Calculations with PET-OMat-S, performed in UPET 0.3.1, provide the density and volume per atom of the 18 crystals of space group Pmmm gathered in the following table. The mean atomic mass listed in the table follows from the formula alone and was not computed. Whether all of these crystals can be prepared is not something these calculations can show, and a number of them exist only on paper.

```
crystal      density (g/cm³)  volume per atom (Å³)  mean atomic mass (u)
Mg3PtTe2Se2            6.088                 23.22                  85.1
AlGa2In                5.693                 20.51                  70.3
Ta2ZnSn               12.478                 18.16                 136.5
Ta3W5                 18.021                 16.84                 182.8
HfTi3Si4               5.831                 15.47                  54.3
Ti2TaPdSi4             6.866                 14.98                  61.9
Ba2Li3LaO7             4.888                 14.28                  42.0
TiNbV2Si4              5.191                 14.20                  44.4
Al3Ni                  4.118                 14.08                  34.9
BaSrCoNiO5             5.777                 13.50                  47.0
CoNi3Si8               4.855                 13.10                  38.3
Ni3Pd                  9.767                 12.01                  70.6
ScAlIn2N4              6.383                 11.63                  44.7
Ta5NbC6               13.146                 11.26                  89.1
Mn3CoNi8               8.539                 11.24                  57.8
Ge3SnO8                6.115                 10.51                  38.7
SnSiO4                 5.588                 10.44                  35.1
TaNbCr4C6              7.874                  9.73                  46.2
```

Crystals with a higher density tend to have a higher mean atomic mass as well. An example of an exception is provided by ScAlIn2N4 and AlGa2In. The density is higher for ScAlIn2N4 (6.383 g/cm³) than for AlGa2In (5.693 g/cm³), but the mean atomic mass is lower for ScAlIn2N4, at 44.7 u against 70.3 u.

Although the atoms of AlGa2In are heavier, it is the less dense of the two because they take up more room, with a volume per atom of 20.51 Å³ against 11.63 Å³ for ScAlIn2N4. Since density is the mean atomic mass divided by the volume per atom, this larger volume accounts for the result. The density ranges from 4.118 g/cm³ for Al3Ni to 18.021 g/cm³ for Ta3W5.